We calculated the lattice parameters a of 6 crystals of space group Fd-3m that contain nickel. The method was PBE, and the runs were done in Quantum ESPRESSO 7.5. Keep in mind that the mean atomic mass is not computed. It is fixed by the formula.

| crystal | a (Å) | mean atomic mass (u) |
|---|---|---|
| MgNiO2 | 8.4678 | 28.75 |
| CdNiO2 | 8.9952 | 50.78 |
| Ni | 6.5069 | 58.69 |
| FeNiO2 | 8.4837 | 36.63 |
| MnNiO2 | 8.6530 | 36.41 |
| NiO2 | 7.9831 | 30.23 |

For these crystals, the lattice parameter a and the mean atomic mass show no clear link. In the table, CdNiO2 has the largest lattice parameter a. That value is 8.9952 Å. At the other end sits Ni, with 6.5069 Å.